For this entry we calculated the net spin moment per atom, work function and mean nearest-neighbour distance of 12 films that contain tellurium, using PBEsol as implemented in GPAW.

```
crystal          crystal structure                     film  net moment per atom (μB)  work function (eV)  mean nearest-neighbour distance (Å)
MnTe(110)                rock salt                    9.9 Å                      2.16                 4.0                                 2.72
Mn3Sn2Te5(110)                   –  10 Å, Sn at the surface                      1.20                 3.9                                 2.77
MnCdTe2(11-20)               P-3m1                    6.2 Å                      1.17                 4.8                                 2.72
CrFeTeSe(11-20)               P3m1                    7.7 Å                      1.16                 4.5                                 2.43
MnTeS(100)                  Pca2_1                    5.9 Å                      1.00                 4.5                                 2.35
CrCdTe2(010)                   R3m                    8.9 Å                      0.96                 4.7                                 2.68
Fe2TeSe(11-20)               P-6m2                    5.8 Å                      0.82                 4.7                                 2.38
ZnCoTe2(11-20)                 R3m                    6.2 Å                      0.48                 4.9                                 2.47
CrPtTe4(10-10)               P-3m1                    6.9 Å                      0.48                 5.0                                 2.62
FeTe2(010)                       –   9 Å, Te at the surface                      0.31                 4.8                                 2.50
Tl2NiSnTe4(100)              I-42m                   12.5 Å                      0.14                 4.7                                 2.74
Fe3Te4S2(010)                    –    9 Å, S at the surface                      0.05                 5.0                                 2.35
```

The net spin moment per atom ranges from 0.05 μB for Fe3Te4S2(010) up to 2.16 μB for MnTe(110). If you sort by work function, you will see the net spin moment per atom fall as the work function rises for most of the crystals, though not for every one.

An exception to watch for is MnCdTe2(11-20). Its work function of 4.8 eV is above the 4.7 eV of CrCdTe2(010), and still its net spin moment per atom (1.17 μB) is larger than that of CrCdTe2(010) (0.96 μB). We see the same kind of break with ZnCoTe2(11-20) and Tl2NiSnTe4(100) too. For work function, ZnCoTe2(11-20) has 4.9 eV and Tl2NiSnTe4(100) has 4.7 eV, so the work function of ZnCoTe2(11-20) is larger. For net spin moment per atom, however, ZnCoTe2(11-20) has 0.48 μB and Tl2NiSnTe4(100) has 0.14 μB, which means the net spin moment per atom of ZnCoTe2(11-20) is larger. Averaged over the 4 crystals that contain manganese, the net spin moment per atom is 1.38 μB, compared with 0.55 μB for the remaining ones.